Median optical transition energy, shear modulus, bulk modulus and elastic constant C11, crystals that contain oxygen

The table below holds median optical transition energy, shear modulus, bulk modulus and elastic constant C11 for 11 crystals that contain oxygen. All values were calculated with r2SCAN using VASP.

| crystal | structure | median optical transition energy (eV) | shear modulus (GPa) | bulk modulus (GPa) | C11 (GPa) |
|---|---|---|---|---|---|
| TiSnO3 | P4mm | 6.2 | 39.0 | 77.0 | 196.88 |
| ScAgO2 | R-3m | 6.0 | 39.6 | 135.9 | 215.60 |
| SnPbO3 | cubic perovskite | 6.6 | 94.6 | 177.4 | 317.75 |
| MgO | rock salt | 12.5 | 138.1 | 171.2 | 320.98 |
| TiGeO3 | cubic perovskite | 5.0 | 92.3 | 200.4 | 345.36 |
| LaGaO3 | cubic perovskite | 8.6 | 119.3 | 205.4 | 353.22 |
| GeSiO3 | cubic perovskite | 6.4 | 143.2 | 245.5 | 356.22 |
| HfPbO3 | cubic perovskite | 6.6 | 97.2 | 185.8 | 363.50 |
| CaTiO3 | cubic perovskite | 6.4 | 116.6 | 192.1 | 369.54 |
| TiO2 | I4_1/amd | 5.9 | 63.1 | 197.3 | 371.29 |
| GdGaO3 | cubic perovskite | 8.4 | 116.8 | 209.5 | 377.65 |

In most rows a higher shear modulus goes with a higher median optical transition energy. TiGeO3 vs TiSnO3: the shear modulus of TiGeO3 is higher (92.3 GPa vs 39.0 GPa), its median optical transition energy lower (5.0 eV vs 6.2 eV). Contrary to the trend. MgO has the highest median optical transition energy in the table, 12.5 eV. TiGeO3 has the lowest, 5.0 eV.